Films that contain aluminium compared by electron affinity, ionisation energy and minimum direct gap

For 12 films that contain aluminium, the table gives the electron affinity, ionisation energy and minimum direct gap as calculated with PBE0@PBE in GPAW. Before these calculations, we relax the crystal structures with PBEsol.

```
crystal           crystal structure                     film  electron affinity (eV)  ionisation energy (eV)  minimum direct gap (eV)
GaAlN2(11-20)                  P3m1                    7.9 Å                     2.8                     7.0                      4.1
AlGaInSb2P(110)              C222_1                   11.5 Å                     3.1                     5.0                      1.9
Ga3AlN4(11-20)                 P3m1                    7.9 Å                     3.1                     7.0                      3.9
AlInP2(11-20)                   R3m                    4.0 Å                     3.1                     6.5                      3.6
AlP(10-10)                 wurtzite                    6.7 Å                     3.4                     6.6                      3.6
AlAs(11-20)                wurtzite                   10.0 Å                     3.4                     6.2                      3.1
AlInO3(10-10)              P6_3/mmc                   11.3 Å                     3.5                     7.2                      3.8
AlInAs2(11-20)                  R3m                   12.5 Å                     3.5                     5.8                      2.4
AlGaSbAs(11-20)                 R3m                    8.3 Å                     3.5                     5.5                      2.3
AlGa2AsP2(11-20)               P3m1                    7.8 Å                     3.6                     6.1                      2.9
AlInAsP(010)                     Pm                   14.3 Å                     3.8                     6.0                      2.6
Al7Sb2As5(110)                    –  14 Å, Sb at the surface                     4.0                     5.4                      2.2
```

The minimum direct gap ranges from 1.9 eV for AlGaInSb2P(110) to 4.1 eV for GaAlN2(11-20). Where the ionisation energy is higher, the minimum direct gap tends to be larger too.

Compare AlInO3(10-10) and GaAlN2(11-20). The ionisation energy of AlInO3(10-10) is higher, 7.2 eV against 7.0 eV, but its minimum direct gap is smaller: 3.8 eV against 4.1 eV. On average, the minimum direct gap is 2.1 eV for the 3 crystals that contain antimony and 3.3 eV for the others.